6 films with (11-20) faces, each with its band gap and ionisation energy. The numbers come from my PBEsol calculations in VASP.

```
crystal	crystal structure	film	band gap (eV)	ionisation energy (eV)
Si(11-20)	P6_3/mmc	5.7 Å, H-capped	2.09	5.202
SiC(11-20)	wurtzite	7.7 Å, H-capped	2.89	5.153
GaInSbAs(11-20)	R3m	6.5 Å	0.17	4.800
YAlO3(11-20)	P3m1	9.9 Å	3.32	5.947
CdPb3S4(11-20)	R-3m	6.1 Å	0.35	4.747
In3Sb2P(11-20)	P3m1	4.5 Å	1.28	4.998
```

The band gap is largest for YAlO3(11-20), with 3.32 eV, and smallest for GaInSbAs(11-20), with 0.17 eV. The ionisation energy and the band gap tend to rise together in this table. Si(11-20) and SiC(11-20) go against this. Si(11-20) has the higher ionisation energy (5.202 eV against 5.153 eV), yet its band gap is smaller: 2.09 eV against 2.89 eV.